**Crystals of space group Pnma that contain selenium: volume per atom, density and lattice parameter b**

Calculated with PBEsol in GPAW: volume per atom, density and lattice parameter b for 6 crystals of space group Pnma that contain selenium. The mean atomic mass column comes from the formula, not from the calculations.

| crystal | volume per atom (Å³) | density (g/cm³) | b (Å) | mean atomic mass (u) |
|---|---|---|---|---|
| AlHSe2 | 19.3 | 4.01 | 3.6274 | 46.48 |
| FeHSe2 | 14.2 | 6.26 | 3.5201 | 53.70 |
| TiSe | 16.8 | 6.25 | 3.4086 | 63.42 |
| MnSe2 | 18.7 | 6.32 | 3.4540 | 70.96 |
| NaHfCuSe3 | 21.6 | 6.43 | 3.7955 | 83.66 |
| InSe | 25.4 | 6.34 | 3.9298 | 96.90 |

Lattice parameter b tends to be larger where volume per atom is larger. Compare TiSe and FeHSe2. TiSe has a larger volume per atom (16.8 Å³ vs 14.2 Å³), but its lattice parameter b is smaller: 3.4086 Å vs 3.5201 Å. Lattice parameter b is largest for InSe (3.9298 Å) and smallest for TiSe (3.4086 Å).